Table of volume per atom and formation energy for crystals that contain samarium

For 12 crystals that contain samarium, the table gives volume per atom and formation energy as calculated with PBE in VASP. The mean atomic mass is not a calculated result but follows from the formula.

| crystal | structure | mean atomic mass (u) | volume per atom (Å³) | formation energy (eV/atom) |
|---|---|---|---|---|
| SmNiP | P6_3/mmc | 80 | 17.8 | −1.195 |
| SmFe6Se8 | R-3 | 74 | 18.2 | −0.697 |
| La2SmNi2Sb7 | Cmmm | 116 | 25.6 | −0.578 |
| SmTm2Ga4Ni4 | Immm | 91 | 17.1 | −0.562 |
| Sm3Cr4Si2Ge2 | Immm | 78 | 18.9 | −0.406 |
| Sm3Ni2Hg2 | Pnma | 139 | 22.9 | −0.343 |
| SmCo3P7 | R-3c | 49 | 15.4 | −0.329 |
| SmNiB2 | P4_1 | 58 | 14.2 | −0.323 |
| SmMn4Ge2 | Pnnm | 74 | 15.5 | −0.271 |
| SmB5P | P4mm | 34 | 11.6 | −0.131 |
| SmYCo10 | Pmmm | 69 | 13.9 | −0.088 |
| SmCo9NiAu3 | Fmm2 | 95 | 14.3 | 0.027 |

- In most cases, the crystals with the larger volume per atom have the lower formation energy.
- Exceptions exist. For Sm3Ni2Hg2, the volume per atom is 22.9 Å³ and the formation energy −0.343 eV/atom, for SmNiP they are 17.8 Å³ and −1.195 eV/atom, so the volume per atom of Sm3Ni2Hg2 is larger while its formation energy is higher.
- The highest formation energy in the table belongs to SmCo9NiAu3, 0.027 eV/atom, the lowest to SmNiP, −1.195 eV/atom.
- The mean formation energy is −0.130 eV/atom among the 3 crystals that contain cobalt and −0.501 eV/atom among the rest.